For 12 point defects in crystals that contain sulfur, the distance to the site's neighbours and change in volume per atom given below were computed with UPET 0.3.1 at the PET-OMat-S level.

| crystal | crystal structure | defect | mean distance to neighbours (Å) | change in volume (%) |
|---|---|---|---|---|
| RbLaS2 | R-3m | P-doped, cell of 28 atoms | 2.94 | 0.740 |
| SnSb2Te2S2 | R-3m | 14.3% Ag | 2.84 | -0.919 |
| Mg2Zn3S5 | R3m | 20% Br | 2.81 | 9.122 |
| SnSeS | Cm | 12.5% As | 2.73 | 0.068 |
| Cd8Te3Se4S | P3m1 | 4.17% Au | 2.68 | -0.373 |
| Zn2SeS | R3m | 14.3% Bi | 2.63 | 2.911 |
| MgS | NiAs type | Mn-doped, cell of 36 atoms | 2.61 | -0.109 |
| Pd4S | P-42_1c | Se-doped, cell of 40 atoms | 2.50 | 0.801 |
| In2FeS4 | spinel | Au-doped, cell of 28 atoms | 2.49 | 1.748 |
| ZnCd2S3 | P3m1 | Mg-doped, cell of 24 atoms | 2.46 | -1.086 |
| Cu2S | I4_1/amd | As-doped, cell of 24 atoms | 2.37 | 1.545 |
| Be4Se3S | P-43m | As-doped, cell of 32 atoms | 2.20 | 1.472 |

The present results reveal no clear association between distance to the site's neighbours and change in volume per atom.